Calculated volume per atom and density of crystals of three elements

The following table contains calculated volume per atom and density for 13 crystals of three elements. The calculations were done with r2SCAN in the unnamed code. The mean atomic mass in the table is not a result of the calculations but follows directly from the chemical formula.

| crystal | structure | mean atomic mass (u) | volume per atom (Å³) | density (g/cm³) |
|---|---|---|---|---|
| Na3SI | Pm-3m | 45.6 | 29.446 | 2.57 |
| Cd3HgSe4 | Cm | 106.7 | 29.048 | 6.10 |
| Nb2Pd3Te8 | Pbam | 117.4 | 28.236 | 6.90 |
| AlIn2As3 | P3m1 | 80.2 | 26.519 | 5.02 |
| Si7Ge2Sn | Cm | 46.1 | 21.878 | 3.50 |
| Nb2Pd3S8 | Pbam | 58.6 | 20.847 | 4.67 |
| TbCuAs2 | P4/nmm | 93.1 | 18.661 | 8.28 |
| Na5In3O4 | P2 | 43.6 | 18.581 | 3.90 |
| Li2MgP | Pnma | 17.3 | 16.810 | 1.71 |
| LaIr3B2 | P6/mmm | 122.9 | 13.884 | 14.69 |
| CoNi3Si8 | Pmmm | 38.3 | 12.750 | 4.99 |
| Li4SO | P4/mmm | 12.6 | 11.516 | 1.82 |
| B3BiO6 | C2 | 33.7 | 11.368 | 4.93 |

- There is a general tendency for the density to be higher when the mean atomic mass is higher.
- The tendency does not hold for Na3SI and B3BiO6. The mean atomic mass of Na3SI is higher (45.6 u, against 33.7 u for B3BiO6). Its density is lower (2.57 g/cm³, against 4.93 g/cm³).
- Even with heavier atoms, Na3SI is less dense than B3BiO6. The reason is the volume per atom, which is 29.446 Å³ for Na3SI and 11.368 Å³ for B3BiO6.
- LaIr3B2 has the highest density in the table, at 14.69 g/cm³, while the lowest density, 1.71 g/cm³, belongs to Li2MgP.